For 8 point defects in crystals that contain sulfur, the distance to the site's neighbours, maximum gap near the Fermi level and change in volume per atom were calculated with N12, using VASP 6.6.1. The values are given in the table below.

```
crystal,crystal structure,defect,mean distance to neighbours (Å),max. gap near the Fermi level (eV),change in volume (%)
Cu2GeSe2S,Cmc2_1,"P-doped, cell of 36 atoms",2.26,0.28,-0.26
SnS2,Fd-3m,"I-doped, cell of 48 atoms",3.00,1.27,1.32
CuInS2,P-4m2,"Br-doped, cell of 32 atoms",2.79,0.28,3.04
Ag3PS4,Pmn2_1,"Se-doped, cell of 32 atoms",2.20,1.32,0.89
Cu2HgGeS4,I-42m,"In-doped, cell of 32 atoms",2.52,0.27,0.75
AlCu2BS4,I-4,"Sn-doped, cell of 32 atoms",2.53,0.92,3.06
ZnCd5Se2S4,Cm,"Br-doped, cell of 24 atoms",2.84,1.04,3.82
CdS,zinc blende,"Fe-doped, cell of 32 atoms",2.31,0.79,-1.88
```

Of the crystals listed, I-doped SnS2 has the largest distance to the site's neighbours, at 3.00 Å, and Se-doped Ag3PS4 the smallest, at 2.20 Å. Crystals with a larger change in volume per atom mostly have a larger distance to the site's neighbours as well. Se-doped Ag3PS4 and Fe-doped CdS run against this tendency. Although Se-doped Ag3PS4 has the larger change in volume per atom (0.89 %, compared with −1.88 % for Fe-doped CdS), its distance to the site's neighbours of 2.20 Å is smaller than the 2.31 Å of Fe-doped CdS.